## Density of states near the Fermi level and volume per atom of crystals that contain molybdenum

The table lists the density of states near the Fermi level and volume per atom of 12 crystals that contain molybdenum. The values were calculated with r2SCAN in the unnamed code.

```
crystal	DOS within 0.2 eV of the Fermi level (states/eV per atom)	volume per atom (Å³)
Ti3MoC4 (I4/mmm)	0.3	10.11
MoB (I4_1/amd)	0.3	10.29
MoC (WC type)	0.2	10.34
TaMoN2 (P6_3/mmc)	0.2	10.40
ZrNbMo2N4 (P2/m)	0.3	10.71
WMoN (I4_1md)	0.6	11.99
Co2WMo (Cmmm)	0.6	12.76
MoSiGe (F222)	0.2	14.22
Mo6Si2Ge (P-62m)	0.5	14.81
Al2Mo (P6/mmm)	0.5	14.96
Ti2CuMo (P4/mmm)	0.9	15.07
Ta3MoSi2 (Fmm2)	0.7	15.63
```

Crystals with a higher density of states near the Fermi level mostly have a larger volume per atom as well. Compare Ti3MoC4 and TaMoN2. The density of states near the Fermi level is 0.3 states/eV per atom for Ti3MoC4 and 0.2 states/eV per atom for TaMoN2. The volume per atom is 10.11 Å³ for Ti3MoC4 and 10.40 Å³ for TaMoN2. So Ti3MoC4 has the higher density of states near the Fermi level but the smaller volume per atom.